Calculated work function and density of states near the Fermi level of films that contain aluminium

The table below lists the work function and density of states near the Fermi level of 13 films that contain aluminium, calculated with PBE in VASP. With PBEsol, the crystal structures had been relaxed prior to the calculations reported here.

\begin{tabular}{lrrrr}
\hline
crystal & crystal structure & film & work function (eV) & DOS within 0.2 eV of the Fermi level (states/eV per atom) \\
\hline
BaAl4(100) & I4/mmm & 4.5 Å & 3.43 & 0.71 \\
NbAl2Ni(100) & I-4m2 & 5.7 Å & 4.22 & 0.73 \\
Al3Co(111) & Cu3Au type & 10.9 Å & 4.27 & 0.48 \\
Al2Ni(11-20) & CdI2 type & 5.6 Å & 4.36 & 0.61 \\
Al2NiRu(110) & P4/mmm & 12.6 Å & 4.78 & 0.47 \\
Al2Ru(10-10) & CdI2 type & 4.9 Å & 4.39 & 0.63 \\
Al2Pt(110) & antifluorite & 10.4 Å & 4.47 & 0.46 \\
LaAl3Au(100) & I4mm & 6.5 Å & 3.91 & 0.60 \\
Al3Co2(100) & C2/m & 3.7 Å & 3.94 & 0.63 \\
AlNi2Cu(110) & Pmm2 & 4.2 Å & 4.78 & 0.71 \\
AlRu(110) & CsCl type & 4.2 Å & 4.71 & 1.49 \\
Al2RuN3(010) & Pmmn & 6.2 Å & 3.91 & 0.57 \\
AlPb(100) & C2/m & 15.8 Å & 3.88 & 0.49 \\
\hline
\end{tabular}

Sorting the entries by density of states near the Fermi level gives no recognizable pattern in the work function. Split by whether they contain nickel, the crystals give mean values of work function of 4.54 eV for the 4 that do and 4.10 eV for those that do not.